The table covers 13 point defects in crystals that contain zirconium. Each row gives the defect formation energy, density of states near the Fermi level, maximum shift of a host atom and outward shift of the neighbours as calculated with PBE in VASP 6.6.1.

```
crystal	crystal structure	defect	defect formation energy (eV)	DOS within 0.4 eV of the Fermi level (states/eV per atom)	max. shift of a host atom (Å)	mean outward shift of neighbours (Å)
ZrNbN2	P-6m2	Zr-on-Nb antisite, cell of 36 atoms	-1.13	0.4	0.046	0.044
ZrN	I4/mmm	Zr vacancy, +3% biaxial strain in the (001) plane, cell of 31 atoms	3.18	0.3	0.116	0.089
Zr4CuHg	P4/mmm	Cu-on-Hg antisite, cell of 24 atoms	0.41	0.9	0.070	-0.045
Zr3HfN4	I4/mmm	Zr-on-Hf antisite, cell of 32 atoms	-0.04	0.3	0.040	0.038
ZrTiN2	R-3m	Zr-on-Ti antisite, cell of 32 atoms	0.01	0.4	0.064	0.057
Zr2Hf3N5	C2/m	N vacancy (next to 3 Hf and 3 Zr), cell of 29 atoms	3.23	0.3	0.054	0.043
ZrNbF6	Fm-3m	Zr-on-Nb antisite, cell of 32 atoms	-2.95	0.8	0.017	-0.017
ZrHf3C4	R-3m	C vacancy (next to 3 Hf and 3 Zr), cell of 31 atoms	1.40	0.2	0.076	0.072
ZrTaCN	R3m	N vacancy, cell of 27 atoms	2.16	0.3	0.068	0.051
ZrHf3Nb2N6	P3m1	Hf vacancy (site 1 of 3), cell of 35 atoms	2.19	0.3	0.174	0.096
ZrTiN	Pmn2_1	Ti-on-Zr antisite, cell of 24 atoms	-0.02	0.6	0.094	-0.077
Zr2Rh3Mo	R-3m	Rh vacancy, cell of 23 atoms	2.78	1.0	0.122	-0.031
ZrHf4C5	R-3m	Hf vacancy (site 1 of 2), cell of 29 atoms	9.45	0.3	0.129	0.123
```

There is a tendency for the defect formation energy to be higher where the maximum shift of a host atom is larger. An exception to this is the Ti-on-Zr antisite in ZrTiN compared with the N vacancy in Zr2Hf3N5. Its maximum shift of a host atom is larger (0.094 Å against 0.054 Å), and still its defect formation energy (-0.02 eV) is lower than that of the N vacancy in Zr2Hf3N5 (3.23 eV).